Distance to the site's neighbours and change in volume per atom of point defects in crystals that contain aluminium

The table lists distance to the site's neighbours and change in volume per atom for 9 point defects in crystals that contain aluminium, calculated with PET-OMat-S in UPET.

```json
[
  {"crystal": "GaAlP2", "crystal structure": "Cm", "defect": "25% Zn", "mean distance to neighbours (Å)": 2.3849, "change in volume (%)": 0.41},
  {"crystal": "AlIr", "crystal structure": "CsCl type", "defect": "6.25% Pb", "mean distance to neighbours (Å)": 2.7282, "change in volume (%)": 3.01},
  {"crystal": "AlPt", "crystal structure": "P2_13", "defect": "6.25% Mn", "mean distance to neighbours (Å)": 2.6495, "change in volume (%)": -0.26},
  {"crystal": "Al2Ga2BiAs3", "crystal structure": "Pm", "defect": "12.5% Cd", "mean distance to neighbours (Å)": 2.6903, "change in volume (%)": 0.96},
  {"crystal": "AlInCu2O4", "crystal structure": "P-3m1", "defect": "Mg-doped, cell of 32 atoms", "mean distance to neighbours (Å)": 1.9083, "change in volume (%)": 0.84},
  {"crystal": "TaAlRu2", "crystal structure": "P4/mmm", "defect": "12.5% Ge", "mean distance to neighbours (Å)": 2.6561, "change in volume (%)": 0.12},
  {"crystal": "Al3Ga2As3P2", "crystal structure": "Cm", "defect": "25% S", "mean distance to neighbours (Å)": 2.4817, "change in volume (%)": 0.47},
  {"crystal": "Nb6AlGa", "crystal structure": "Pm-3", "defect": "Zn-doped, cell of 32 atoms", "mean distance to neighbours (Å)": 2.9108, "change in volume (%)": -0.04},
  {"crystal": "AlGaAu", "crystal structure": "I-4m2", "defect": "12.5% Ag, +4.5% biaxial strain in the (001) plane", "mean distance to neighbours (Å)": 2.6770, "change in volume (%)": 0.17}
]
```

For these crystals, change in volume per atom and distance to the site's neighbours are not related in any evident way. The largest distance to the site's neighbours belongs to Zn-doped Nb6AlGa, at 2.9108 Å. The smallest belongs to Mg-doped AlInCu2O4, at 1.9083 Å.